### Values of lattice parameter c, formation energy and volume per atom for crystals of space group Pmc2_1 that contain nitrogen

This table lists the lattice parameter c, formation energy and volume per atom of 11 crystals of space group Pmc2_1 that contain nitrogen, calculated with r2SCAN in VASP.

| crystal | c (Å) | formation energy (eV/atom) | volume per atom (Å³) |
|---|---|---|---|
| MgAlNO | 4.92 | -2.233 | 11.1 |
| ZnAlNO | 5.09 | -1.741 | 11.0 |
| AlCdNO | 5.29 | -1.517 | 12.8 |
| AlCoNO | 4.99 | -1.462 | 10.9 |
| GaAlN2 | 5.10 | -1.183 | 10.9 |
| Al2PN | 5.62 | -1.007 | 14.7 |
| InAlN2 | 5.37 | -0.870 | 12.8 |
| AlGaPN | 5.68 | -0.723 | 15.1 |
| B2PN | 4.78 | -0.434 | 8.7 |
| Ga2PN | 5.76 | -0.414 | 15.4 |
| InBPN | 5.22 | -0.179 | 13.8 |

The largest lattice parameter c in the table belongs to Ga2PN, at 5.76 Å, and the smallest lattice parameter c belongs to B2PN, at 4.78 Å. On the whole, a larger volume per atom goes along with a larger lattice parameter c in this table. MgAlNO and GaAlN2 go against the trend. With 11.1 Å³ against 10.9 Å³, MgAlNO has the larger volume per atom, yet its lattice parameter c of 4.92 Å is smaller than the 5.10 Å of GaAlN2. For the 3 crystals that contain gallium, the mean lattice parameter c comes to 5.51 Å. The remaining crystals average 5.16 Å. The series B2PN 4.78 Å, Al2PN 5.62 Å, Ga2PN 5.76 Å swaps one element for the next one down its group, and each time the lattice parameter c goes up.